Table: density and mean nearest-neighbour distance of crystals that contain lutetium

The following table covers 11 crystals that contain lutetium. It shows their calculated density and mean nearest-neighbour distance, obtained with SevenNet-0 in SevenNet 0.13.0. One column needs no calculation at all. The mean atomic mass comes straight from the chemical formula. It is worth remembering that some of these crystals exist only on paper. Calculations of this kind cannot show whether all of them can be made.

```
crystal,structure,mean atomic mass (u),density (g/cm³),mean nearest-neighbour distance (Å)
LuYAl2O6,P-3m1,41.38,5.858,1.9408
LuScO3,P3m1,53.58,7.398,2.1582
LuGaO3,I4/mcm,58.54,8.905,2.0109
LaLuY2O6,P3m1,58.77,6.858,2.3079
NaLuS2,R-3m,65.52,4.950,2.7517
KLuS2,R-3m,69.55,4.585,2.8355
LuTaO4,P-4m2,69.99,10.416,2.0973
LuY2Bi3O9,P31m,74.91,8.500,2.3077
Lu2SO2,P-3m1,82.80,8.943,2.3322
LuTlSe2,R-3m,134.32,7.837,2.9623
LuAuSn,half-Heusler,163.55,11.039,2.8832
```

LuTlSe2 has the largest mean nearest-neighbour distance in the table, 2.9623 Å. At the other end, LuYAl2O6 has the smallest mean nearest-neighbour distance, 1.9408 Å. Most crystals with a larger mean nearest-neighbour distance also have a higher mean atomic mass. This is a tendency, not a strict rule. LaLuY2O6 and LuTaO4 go against this tendency. LaLuY2O6 has the larger mean nearest-neighbour distance of the two (2.3079 Å and 2.0973 Å), but its mean atomic mass of 58.77 u is lower than that of LuTaO4, which is 69.99 u.